### Table: Debye temperature, elastic constant C44 and mean nearest-neighbour distance of crystals of space group P4/mmm that contain oxygen

Calculations with PBEsol in the unnamed code gave the Debye temperature, elastic constant C44 and mean nearest-neighbour distance listed here. The table holds 14 crystals of space group P4/mmm that contain oxygen.

```
crystal,elastic Debye temperature (K),C44 (GPa),mean nearest-neighbour distance (Å)
SrZrAl2O6,778.8,149,1.98
Ba2TaAlO6,549.4,124,2.13
Ba2TiFeO6,583.4,124,2.10
SrTi2SnO6,627.7,100,2.11
RbKNb2O6,676.5,99,2.17
Sr2HfTiO6,579.1,94,2.14
KSrTi2O6,700.1,93,2.11
Sr2ScNbO6,585.6,65,2.13
BaNaZr2O6,506.9,60,2.25
Ca3HgO4,448.4,58,2.35
Ca6SiGeO2,504.3,53,2.52
Li6BrClO2,558.9,47,2.09
Gd4BiSbO4,252.2,26,2.49
SiGePb6O2,177.0,15,2.66
```

The largest mean nearest-neighbour distance in the table belongs to SiGePb6O2. The smallest belongs to SrZrAl2O6. Mean nearest-neighbour distance and Debye temperature tend to move in opposite directions. Where the mean nearest-neighbour distance is larger, the Debye temperature is usually lower. RbKNb2O6 and Li6BrClO2 are one exception. The mean nearest-neighbour distance of RbKNb2O6 is larger (2.17 Å against 2.09 Å). But its Debye temperature is higher (676.5 K against 558.9 K).